### The minimum direct gaps of crystals of two elements

For this report, the minimum direct gaps of 14 crystals of two elements were calculated with mBEEF using VASP, and the results are collected in the following table. These calculations start from crystal structures which had been relaxed with HSE06+D3 beforehand. The column for mean atomic mass follows from the formula alone and is therefore not a calculated result.

| crystal | minimum direct gap (eV) | mean atomic mass (u) |
|---|---|---|
| HfSe2 (CdI2 type) | 1.78 | 112.14 |
| InSe (P6_3/mmc) | 1.02 | 96.90 |
| InSe (P-6m2) | 0.97 | 96.90 |
| Te2C (Pnma) | 1.46 | 89.07 |
| SnO (Cmce) | 2.09 | 67.35 |
| Se2C (Pnma) | 2.89 | 56.65 |
| ZrS2 (CdI2 type) | 2.09 | 51.78 |
| GaS (R-3m) | 2.28 | 50.89 |
| GeCl3 (R-3) | 4.05 | 44.75 |
| CS2 (P4_2/mnm) | 3.51 | 25.38 |
| CS2 (Pnma) | 3.75 | 25.38 |
| CF4 (C2/c) | 9.97 | 17.60 |
| CO2 (Pnma) | 7.23 | 14.67 |
| CO2 (rutile) | 7.50 | 14.67 |

The two ends of the range of minimum direct gap are CF4, with the largest minimum direct gap of 9.97 eV, and InSe (P-6m2), with the smallest minimum direct gap of 0.97 eV. In most cases, the crystals with a larger minimum direct gap are the ones whose mean atomic mass is lower, so the two properties tend to change in opposite directions. HfSe2 does not follow this trend, however: its minimum direct gap is larger than that of InSe (P6_3/mmc) (1.78 eV against 1.02 eV), yet its mean atomic mass, 112.14 u, is higher than the 96.90 u of InSe (P6_3/mmc). The 7 crystals that contain carbon have a mean minimum direct gap of 5.19 eV, compared with 2.04 eV for the rest.